Computed elastic constant C33, Debye temperature, Young's modulus and elastic constant C12 for crystals of space group P3m1

The table below lists the elastic constant C33, Debye temperature, Young's modulus and elastic constant C12 of 11 crystals of space group P3m1, all calculated with PBEsol in VASP 6.6.1.

```
crystal     C33 (GPa)  elastic Debye temperature (K)  Young's modulus (GPa)  C12 (GPa)
CsTiTlH6        18.01                         202.31                   27.5       9.53
CdHg2Te2Se      71.52                         145.03                   37.4      34.58
Cd2HgSe3        80.35                         165.98                   40.2      42.38
Hg3TeS2         84.20                         146.13                   37.5      40.63
MgCd3Se2S2      85.26                         208.38                   43.2      47.47
MgZn5Te6        88.97                         214.93                   55.0      34.97
Zn3CdTe3Se      97.38                         207.47                   53.8      36.88
Mg4ZnHgAs4     100.51                         269.88                   69.0      49.37
AlIn2P3        137.74                         342.16                   92.2      48.63
AgGaS2         194.07                         273.99                   69.3      61.27
CuAgRhIr       326.95                         337.07                  217.9     165.74
```

On the whole, the elastic constant C33 is higher where the Young's modulus is higher. Cd2HgSe3 and Hg3TeS2 show that the rule can fail. The Young's modulus is higher for Cd2HgSe3 (40.2 GPa) than for Hg3TeS2 (37.5 GPa), whereas the elastic constant C33 is lower for Cd2HgSe3 (80.35 GPa) than for Hg3TeS2 (84.20 GPa). The highest Young's modulus in the table belongs to CuAgRhIr (217.9 GPa), the lowest to CsTiTlH6 (27.5 GPa).